## Crystals that contain phosphorus and their elastic constant C44, elastic constant C12 and band gap

Calculated values of elastic constant C44, elastic constant C12 and band gap are reported here for 13 crystals that contain phosphorus. They were obtained with CP2K 2026.2 at the optB88-vdW level.

```
crystal	structure	C44 (GPa)	C12 (GPa)	band gap (eV)
ZnGeP2	I-42d	46	49.29	1.0
PdP2	Pa-3	70	50.24	0.0
WP	WC type	167	127.98	0.0
TaP	WC type	192	115.91	0.0
GaP	zinc blende	63	52.42	1.3
AlP	rock salt	46	57.19	0.0
MoP	WC type	160	115.83	0.0
NbP	I4_1md	94	136.53	0.0
AlP	zinc blende	65	59.29	1.8
NbP	WC type	174	111.23	0.0
PtP2	Pa-3	96	59.21	1.0
AlIn2Sb2P	I-4m2	32	21.11	0.0
Al4As3P	P-43m	56	50.66	1.6
```

TaP shows the highest elastic constant C44 of all entries, 192 GPa. At the other end of the range lies AlIn2Sb2P, with 32 GPa. The elastic constant C12 and the elastic constant C44 are positively correlated in this set, in that a higher elastic constant C12 usually goes together with a higher elastic constant C44. NbP (I4_1md) and NbP (WC type) provide a counterexample. The elastic constant C12 of NbP (I4_1md) is higher (136.53 GPa against 111.23 GPa), but the elastic constant C44 of NbP (I4_1md) is lower (94 GPa against 174 GPa). Another such case involves AlP (rock salt) and PdP2. Here AlP (rock salt) has the higher elastic constant C12 (57.19 GPa versus 50.24 GPa), whereas its elastic constant C44 (46 GPa) is lower than that of PdP2 (70 GPa). Averaged over the 4 crystals that contain aluminium, the elastic constant C44 is 50 GPa. For the other crystals the average is 118 GPa.